How crystals of space group I4/mmm that contain nitrogen compare in density, formation energy and mean nearest-neighbour distance

The density, formation energy and mean nearest-neighbour distance shown for these 19 crystals of space group I4/mmm that contain nitrogen are calculated values, obtained with PET-OMat-S in UPET. One column stands apart: the mean atomic mass follows from the composition, not from the calculations.

```
crystal     density (g/cm³)  formation energy (eV/atom)  mean atomic mass (u)  mean nearest-neighbour distance (Å)
Li2SiN2               1.644                     -0.4297                 14.00                               1.7972
Ca2ZnN2               3.523                     -0.7579                 34.71                               2.0664
YSc2AlN4              4.619                     -1.5771                 32.73                               2.1565
YSc2GaN4              5.232                     -1.3384                 38.07                               2.1965
Sc5In2N7              5.467                     -1.2991                 39.46                               2.2526
YSc2InN4              5.676                     -1.2922                 43.71                               2.3204
ZrV4N5                6.290                     -1.1272                 36.50                               2.0216
HfTi6N7               6.695                     -1.7747                 40.27                               2.1059
La3Ni2B2N3            7.002                     -1.0694                 59.78                               2.0545
TiNb2N3               7.176                     -1.2094                 45.95                               2.1320
Nb4VN5                7.661                     -0.9493                 49.26                               2.1533
Nb4CrN5               7.665                     -0.8555                 49.37                               2.1498
Zr2Nb3N5              7.667                     -1.2744                 53.12                               2.2259
ZrNb2N3               7.683                     -1.2436                 53.18                               2.2042
GaIn2N3               7.805                      0.2222                 56.90                               2.2032
MoN                   7.935                     -0.2675                 54.98                               2.0840
Mo4N3                 9.159                     -0.2612                 60.83                               2.1290
Zr3Hf2N5              9.745                     -1.8129                 70.07                               2.2647
ZrHf2CN2             11.137                     -1.5649                 81.37                               2.2785
```

Where the mean atomic mass is higher, the density is usually higher too. One pair that goes against it is La3Ni2B2N3 and Zr2Nb3N5. Although La3Ni2B2N3 has the higher mean atomic mass, 59.78 u compared with 53.12 u, its density of 7.002 g/cm³ is lower than the 7.667 g/cm³ of Zr2Nb3N5.

Density is mean atomic mass over volume per atom. For La3Ni2B2N3 the volume term wins: its atoms take up 14.18 Å³ each against 11.50 Å³ for Zr2Nb3N5, which more than offsets their greater mass and makes it the less dense of the two. Sc5In2N7 and ZrV4N5 also go against the trend: Sc5In2N7 has the higher mean atomic mass, 39.46 u against 36.50 u, yet its density is lower than that of ZrV4N5, 5.467 g/cm³ against 6.290 g/cm³. Each atom of Sc5In2N7 occupies 11.99 Å³, each atom of ZrV4N5 only 9.64 Å³. Since density equals mean atomic mass divided by volume per atom, this difference in volume is enough to make Sc5In2N7 the less dense crystal despite its heavier atoms. Down a group, the density grows at each step in this series: YSc2AlN4 4.619 g/cm³, YSc2GaN4 5.232 g/cm³, YSc2InN4 5.676 g/cm³.